Calculated values of minimum direct gaps for crystals of three elements

For 9 crystals of three elements, the minimum direct gaps were calculated with r2SCAN, using VASP, and are given in the following table. All calculations use structures relaxed beforehand with PBE. The column of mean atomic masses does not derive from the calculations. It follows from the composition given by the formula.

```
crystal   structure  minimum direct gap (eV)  mean atomic mass (u)
PtSiS         P2_13                     1.80                 85.08
ScBiO3          R3c                     3.60                 60.39
Mg3ZnO4      P4/mmm                     4.03                 25.29
Zn2Ga2O5   P6_3/mmc                     1.47                 38.91
SiSnC2         P3m1                     1.89                 42.70
YNbO4          P2_1                     3.52                 40.97
KNbF6      P4_2/mcm                     5.98                 30.75
SiGe3O8          C2                     4.28                 31.16
Pb3SeS2        C2/m                     0.72                127.45
```

- The minimum direct gap ranges from 0.72 eV for Pb3SeS2 to 5.98 eV for KNbF6.
- The mean atomic mass and the minimum direct gap tend to move in opposite directions across the table.
- The tendency does not hold for ScBiO3 and Zn2Ga2O5. With a mean atomic mass of 60.39 u, ScBiO3 exceeds Zn2Ga2O5 (38.91 u), but the minimum direct gap of ScBiO3, 3.60 eV, is larger than that of Zn2Ga2O5, 1.47 eV.